# The formation energy and volume per atom of crystals of two elements from calculation

The table below lists the formation energy and volume per atom of 7 crystals of two elements, all calculated with PET-OMAD-S in UPET 0.3.1.

| crystal | structure | formation energy (eV/atom) | volume per atom (Å³) |
|---|---|---|---|
| WMo3 | Pmma | 0.00 | 15.43 |
| In2Cu | I4/mcm | -0.01 | 19.21 |
| Mg3Bi2 | Pn-3m | -0.11 | 30.96 |
| TiBe12 | I4/mmm | -0.15 | 8.50 |
| Ti3Al | P6_3/mmc | -0.28 | 16.13 |
| BP | rock salt | 0.49 | 9.81 |
| AlAg | R-3m | -0.10 | 16.11 |

If you compare the volume per atom with the formation energy crystal by crystal, no clear trend appears. Of all the crystals in the table, Mg3Bi2 has the largest volume per atom, at 30.96 Å³, and TiBe12 the smallest volume per atom, at 8.50 Å³.